Using r2SCAN in VASP, we calculated the net spin moments per atom of 8 crystals that contain chromium, and the results are listed below. Before these calculations, the crystal structures were relaxed with PBEsol. The mean atomic mass is not a calculated result. It follows directly from the formula.

| crystal | mean atomic mass (u) | net moment per atom (μB) |
|---|---|---|
| CrSb2 (I4/mcm) | 98.51 | 0.8 |
| Hf2CrN3 (C2/m) | 75.17 | 0.3 |
| CrCuSe2 (R3m) | 68.37 | 0.8 |
| NaCrSe2 (R-3m) | 58.23 | 0.8 |
| VCrWO6 (P-42_1m) | 42.53 | 0.6 |
| Cr2S3 (R-3) | 40.03 | 0.0 |
| CrPO5 (P4/n) | 23.28 | 0.1 |
| LiCrO2 (C2/m) | 22.73 | 0.0 |

On the whole, mean atomic mass and net spin moment per atom go together here: where the mean atomic mass is higher, the net spin moment per atom is usually larger too. Exceptions exist. Take Hf2CrN3: its mean atomic mass, 75.17 u, is higher than that of NaCrSe2, 58.23 u. Yet its net spin moment per atom, 0.3 μB, is smaller than that of NaCrSe2, 0.8 μB.